The table lists the band gaps of 18 crystals that contain oxygen, calculated with PBEsol in GPAW 26.7.0. The mean atomic mass is not a calculated result but follows from the formula.

```
crystal       structure  mean atomic mass (u)  band gap (eV)
MgZn2CuO4          P3m1                 35.33          0.000
InAuO              Cmme                109.26          0.000
WAsO4            I4_1/a                 53.79          0.000
TiWO5              Amm2                 44.53          0.000
TaO2             rutile                 70.98          0.000
SrZrFe2O6          Imm2                 38.65          0.000
TaFePb2O6        P4/mmm                 74.72          0.000
NbSnO4             R-3m                 45.94          0.000
Cd2AgBiO4        Pmc2_1                 75.71          0.603
GaInO3              R32                 46.51          1.516
NbGe2SbO6          Amm2                 45.59          1.612
KScTi2O6         P4/mmm                 27.58          1.837
VPO5               P4/n                 23.13          1.955
Zr6SnPbO8F12      F-43m                 43.90          2.374
Ba2CdWO6          Fm-3m                 66.69          3.002
ZrHf2TiO8            P2                 52.01          3.039
LuNbO4             P2/c                 55.31          3.329
Hf2CO6             C222                 51.66          4.398
```

With mean atomic mass values of 44.53 u and 43.90 u, TiWO5 and Zr6SnPbO8F12 are nearly matched, while their band gap values of 0.000 eV and 2.374 eV are not. No clear link between the mean atomic mass and the band gap appears in these data.

Band gaps calculated with PBEsol are usually smaller than measured ones.